### Calculated Debye temperature, linear thermal expansion coefficient at 300 K, heat capacity at 300 K and maximum zone-centre phonon frequency without LO shift of crystals of the CsCl type

This memo reports the Debye temperature, linear thermal expansion coefficient at 300 K, heat capacity at 300 K and maximum zone-centre phonon frequency without LO shift of 8 crystals of the CsCl type. All values were calculated with LDA using Quantum ESPRESSO.

```
crystal  elastic Debye temperature (K)  linear thermal expansion at 300 K (×10⁻⁶/K)  isobaric heat capacity at 300 K (J/(K·mol of atoms))  max. phonon at Γ, no LO shift (cm⁻¹)
MnSi                             668.7                                        10.07                                                    23                                 365.2
AlRh                             499.1                                         8.33                                                    23                                 294.3
FeSi                             667.1                                         8.73                                                    21                                 333.5
CaTl                             188.2                                        18.94                                                    25                                 139.8
YHg                              188.0                                        12.53                                                    26                                 104.6
NbMo                             406.1                                         5.23                                                    24                                 259.3
AlNi                             537.1                                        11.48                                                    23                                 309.5
AlCo                             652.9                                         8.70                                                    22                                 348.7
```

At 668.7 K, the Debye temperature of MnSi is the highest in this set. That of YHg, at 188.0 K, is the lowest. In general, crystals with a higher maximum zone-centre phonon frequency without LO shift also have a higher Debye temperature, although the relation is not strict. This does not hold for AlCo and FeSi. The maximum zone-centre phonon frequency without LO shift is 348.7 cm⁻¹ for AlCo and 333.5 cm⁻¹ for FeSi, whereas the Debye temperature is 652.9 K for AlCo and 667.1 K for FeSi, so that the Debye temperature of AlCo is lower.